Ran 6 crystals that contain hafnium in VASP 6.6.1 with PBE. The table lists the resulting formation energy, mean nearest-neighbour distance and maximum atomic spin moment.

| crystal | formation energy (eV/atom) | mean nearest-neighbour distance (Å) | max. spin moment of an atom (μB) |
|---|---|---|---|
| Hf2TiNbO8 (C2/m) | −3.1403 | 2.03 | 0.5 |
| ZrHfTiNbO8 (I-4) | −3.0871 | 1.96 | 0.4 |
| HfTiMo2O8 (Pmmm) | −2.4802 | 2.03 | 1.6 |
| Hf2VN3 (I4/mmm) | −1.4956 | 2.16 | 1.3 |
| Hf3V2N5 (R-3m) | −1.3979 | 2.18 | 0.7 |
| HfV (WC type) | 0.3634 | 2.86 | 1.1 |

Where the mean nearest-neighbour distance is larger, the formation energy is mostly higher as well. Hf2TiNbO8 and ZrHfTiNbO8 go against this. Mean nearest-neighbour distance: 2.03 Å for Hf2TiNbO8, 1.96 Å for ZrHfTiNbO8. Formation energy: −3.1403 eV/atom for Hf2TiNbO8, −3.0871 eV/atom for ZrHfTiNbO8. So Hf2TiNbO8 has the larger mean nearest-neighbour distance but the lower formation energy. The mean nearest-neighbour distance of HfV is the largest here, 2.86 Å. That of ZrHfTiNbO8 is the smallest, 1.96 Å.